Below are the electron affinity, band gap and ionisation energy of 10 films with (001) faces. None of these values is measured: each was calculated with r2SCAN, using GPAW.

| crystal | crystal structure | film | electron affinity (eV) | band gap (eV) | ionisation energy (eV) |
|---|---|---|---|---|---|
| CsI(001) | – | 12 Å, Cs at the surface | 1.13 | 4.5 | 5.7 |
| GaAs(001) | Pa-3 | 7.1 Å | 3.92 | 1.6 | 5.5 |
| Ge(001) | diamond | 7.1 Å, H-capped | 3.24 | 1.9 | 5.1 |
| InI(001) | Cmcm | 4.7 Å | 3.25 | 2.3 | 5.5 |
| LiAgCl2(001) | – | 11 Å, Li at the surface | 3.10 | 2.6 | 5.7 |
| AlAs(001) | Pa-3 | 7.0 Å | 3.81 | 2.0 | 5.9 |
| CaC2(001) | I4/mmm | 9.5 Å | 4.18 | 2.1 | 6.3 |
| SiGeO4(001) | P-42_1m | 11.2 Å | 5.04 | 1.6 | 6.7 |
| AlN(001) | rock salt | 14.2 Å | 1.04 | 3.8 | 4.9 |
| TiO2(001) | P2_1/c | 10.0 Å | 4.83 | 3.2 | 8.0 |

There is a general tendency for the electron affinity to rise with the ionisation energy: a higher ionisation energy mostly goes with a larger electron affinity. CsI(001) and GaAs(001) go against this tendency. The ionisation energy is higher for CsI(001) (5.7 eV) than for GaAs(001) (5.5 eV), whereas the electron affinity of CsI(001), 1.13 eV, is smaller than that of GaAs(001), 3.92 eV. SiGeO4(001) has the largest electron affinity in the table, at 5.04 eV, whereas the smallest electron affinity belongs to AlN(001), at 1.04 eV.